# Calculated gap between filled and empty levels and maximum atomic spin moment for point defects in crystals that contain selenium

Listed here are 7 point defects in crystals that contain selenium with their gap between filled and empty levels and maximum atomic spin moment, as calculated with PBEsol in VASP.

| crystal | crystal structure | defect | gap between filled and empty levels (eV) | max. spin moment of an atom (μB) |
|---|---|---|---|---|
| WSeS | – | W-on-S antisite, sheet, cell of 36 atoms | 0.09 | 1.26 |
| CdHgTeSe | Pmm2 | Te-on-Hg antisite, cell of 32 atoms | 0.00 | 0.51 |
| Al2TeSe | – | 16.7% As, sheet | 0.07 | 0.21 |
| NaBiSeS | R3m | Bi-on-Se antisite, cell of 28 atoms | 0.00 | 0.20 |
| MoSeS | – | N-doped, sheet, cell of 36 atoms | 0.11 | 0.18 |
| AlGaP2Se8 | C2 | 12.5% Cl | 0.12 | 0.15 |
| Al2SeS | – | Al-on-Se antisite, sheet, cell of 36 atoms | 0.00 | 0.05 |

I find no clear connection between gap between filled and empty levels and maximum atomic spin moment among these crystals.